## Log entry, crystals that contain oxygen: density and band gap

For this entry we calculated the density and band gap of 15 crystals that contain oxygen, using r2SCAN as implemented in VASP. Unlike the other columns, the mean atomic mass is simply worked out from the formula.

\begin{tabular}{lrrrr}
\hline
crystal & structure & density (g/cm³) & mean atomic mass (u) & band gap (eV) \\
\hline
Ca3MgO4 & Cmmm & 3.384 & 26.07 & 4.437 \\
KScSn2O6 & Pmm2 & 5.096 & 41.75 & 2.274 \\
HfTiO4 & I-4m2 & 6.354 & 48.39 & 2.671 \\
K8SiSn3O12 & Pm & 3.697 & 37.04 & 2.959 \\
Ca3GeO & Pm-3m & 3.306 & 41.77 & 0.241 \\
AgGeBO4 & I-4 & 5.060 & 36.47 & 2.167 \\
Y3CrO6 & P-62m & 4.070 & 41.47 & 0.000 \\
VCuO4 & Imma & 4.572 & 29.75 & 0.354 \\
LuGaO3 & cubic perovskite & 8.991 & 58.54 & 3.548 \\
Rb2TaNbO6 & Pmm2 & 6.632 & 54.08 & 2.701 \\
ScAlSiO & R-3m & 3.014 & 29.01 & 0.000 \\
ZrHfGe2O8 & Cm & 5.840 & 45.25 & 4.251 \\
NaLaTi2O6 & Imm2 & 5.093 & 35.36 & 2.462 \\
Mg4TiSiO8 & P3m1 & 3.299 & 21.51 & 5.001 \\
ZrGeO4 & P4/nbm & 6.089 & 37.98 & 4.098 \\
\hline
\end{tabular}

Of all the entries, LuGaO3 has the highest density, at 8.991 g/cm³, and ScAlSiO has the lowest, at 3.014 g/cm³. On the whole, the density goes up as the mean atomic mass goes up. Expect some exceptions. For Ca3GeO and NaLaTi2O6 the rule breaks down. The mean atomic mass is 41.77 u for Ca3GeO and 35.36 u for NaLaTi2O6, while the density is 3.306 g/cm³ for Ca3GeO and 5.093 g/cm³ for NaLaTi2O6, so the density of Ca3GeO is lower. The lower density of Ca3GeO compared with NaLaTi2O6, despite its heavier atoms, comes from the room they take up: 20.98 Å³ per atom against 11.53 Å³. Density is the mean atomic mass divided by the volume per atom, so nothing else is needed to explain it. The 3 crystals that contain silicon have a mean density of 3.337 g/cm³. The others average 5.374 g/cm³.